Results for crystals of space group P3m1: longitudinal speed of sound and Poisson's ratio

The longitudinal speed of sound and Poisson's ratio reported here for 7 crystals of space group P3m1 are calculated values. They were obtained with the unnamed code, using PBEsol.

| crystal | longitudinal speed of sound (km/s) | Poisson's ratio |
|---|---|---|
| Al2GaB3P6 | 8.3 | 0.23 |
| ScAlInN3 | 8.0 | 0.25 |
| GaAlN2 | 8.5 | 0.26 |
| AlGa3In2P6 | 5.7 | 0.27 |
| GaIn2N3 | 5.9 | 0.31 |
| MgZnCdO3 | 5.4 | 0.39 |
| ZnCuO2 | 5.7 | 0.40 |

The longitudinal speeds of sound and Poisson's ratios in the table are broadly anticorrelated: crystals with a higher longitudinal speed of sound mostly show a lower Poisson's ratio. An exception to this trend is GaAlN2: its longitudinal speed of sound is higher than that of Al2GaB3P6 (8.5 km/s vs 8.3 km/s), yet its Poisson's ratio is higher (0.26 vs 0.23). When the crystals are divided according to whether they contain aluminium, the mean Poisson's ratio is 0.25 for the 4 that do and 0.37 for those that do not.